## Data set of tin-doped crystals: change in volume per atom and distance to the site's neighbours

For 14 tin-doped crystals we calculated the change in volume per atom and distance to the site's neighbours with PBEsol, using the unnamed plane-wave code, and collected the results in the table below.

<table>
<tr><th>crystal</th><th>crystal structure</th><th>defect</th><th>change in volume (%)</th><th>mean distance to neighbours (Å)</th></tr>
<tr><td>ZnTe</td><td>zinc blende</td><td>Sn-doped, cell of 32 atoms</td><td>3.17</td><td>3.0013</td></tr>
<tr><td>Zr3Nb2Ga3</td><td>P6_3/mcm</td><td>Sn-doped, cell of 32 atoms</td><td>1.25</td><td>2.9349</td></tr>
<tr><td>Ga2Mo2C</td><td>P6_3/mmc</td><td>Sn-doped, cell of 40 atoms</td><td>1.29</td><td>2.9149</td></tr>
<tr><td>AlGa2InSb4</td><td>Pmm2</td><td>Sn-doped, −1.6% biaxial strain in the (001) plane, cell of 32 atoms</td><td>1.40</td><td>2.8348</td></tr>
<tr><td>CdAg2GeTe4</td><td>I-42m</td><td>Sn-doped, cell of 32 atoms</td><td>1.26</td><td>2.7817</td></tr>
<tr><td>AlRu</td><td>CsCl type</td><td>Sn-doped, cell of 32 atoms</td><td>1.97</td><td>2.7573</td></tr>
<tr><td>ZnP2</td><td>Pna2_1</td><td>Sn-doped, cell of 24 atoms</td><td>2.70</td><td>2.5600</td></tr>
<tr><td>LaLuY2O6</td><td>P3m1</td><td>Sn-doped, cell of 40 atoms</td><td>0.61</td><td>2.4116</td></tr>
<tr><td>HfWN2</td><td>P-6m2</td><td>Sn-doped, cell of 36 atoms</td><td>1.12</td><td>2.2714</td></tr>
<tr><td>GaBO3</td><td>R-3c</td><td>Sn-doped, cell of 40 atoms</td><td>4.17</td><td>2.1922</td></tr>
<tr><td>MgZn3O4</td><td>Cm</td><td>Sn-doped, cell of 48 atoms</td><td>2.08</td><td>2.1796</td></tr>
<tr><td>GaInCu2O4</td><td>Pmma</td><td>Sn-doped, cell of 32 atoms</td><td>3.71</td><td>2.1174</td></tr>
<tr><td>YTaO4</td><td>P2/c</td><td>Sn-doped, cell of 24 atoms</td><td>0.63</td><td>2.0952</td></tr>
<tr><td>NbGa2SbO8</td><td>Cm</td><td>Sn-doped, cell of 48 atoms</td><td>2.26</td><td>2.0642</td></tr>
</table>

Sorting by change in volume per atom does not put the crystals in any recognisable order of distance to the site's neighbours. Of the crystals in the table, 6 contain oxygen. Their distance to the site's neighbours averages 2.1767 Å, while the other crystals average 2.7570 Å.